Results for crystals that contain mercury, volume per atom and density

Below, the volume per atom and density of 6 crystals that contain mercury are shown. These values were obtained from rMS-RPBEl calculations in VASP 6.6.1. Unlike the other columns, the mean atomic mass is taken from the formula. No calculation is needed for it.

```
crystal	structure	mean atomic mass (u)	volume per atom (Å³)	density (g/cm³)
MgHgS2	P3m1	72.3	25.049	4.79
HgO	rock salt	108.3	14.855	12.11
CdHg3O4	Pm-3m	97.3	14.559	11.09
CdHgO2	P4/mmm	86.2	14.257	10.05
Cd3HgO4	Pm-3m	75.2	13.935	8.96
HgGeH6	Fm-3m	34.9	12.214	4.75
```

When the crystals are sorted by density, they stand in the same order as when sorted by mean atomic mass. There is no exception. The density ranges from 4.75 g/cm³ for HgGeH6 to 12.11 g/cm³ for HgO.